This entry collects minimum direct gaps for 16 crystals that contain zirconium. The values come from LDA+U calculations carried out in SIESTA. These calculations start from structures that had already been relaxed with r2SCAN. The mean atomic mass given for each crystal follows from its formula alone.

```
crystal	structure	mean atomic mass (u)	minimum direct gap (eV)
ZrSi2GeO8	P-1	29.0	2.4
ZrAl2PbO6	P4/mmm	44.8	2.6
ZrTi2Pb3O9	Cmmm	63.5	2.5
ZrTiPb2O6	P4mm	64.9	2.8
ZrTiPb2O6	R3m	64.9	2.8
Sr2ZrTiO6	Pmm2	41.0	3.1
BaZrAl2O6	R32	37.9	3.1
Ba2ZrTiO6	P4/mmm	51.0	2.5
ZrHfTi2O8	Cm	41.1	3.7
ZrHfSi2O8	Cm	37.8	4.3
ZrTiPb2O6	Amm2	64.9	2.8
ZrHfGe2O8	Cm	45.2	3.9
Zr2InAgO6	I-42m	50.1	1.1
ZrHfO4	Pc	55.6	4.0
BaZrO3	I4/m	55.3	3.5
Ba2SrZr3O9	P4/mmm	52.0	3.3
```

The minimum direct gap and the mean atomic mass do not appear to be related in any consistent way here.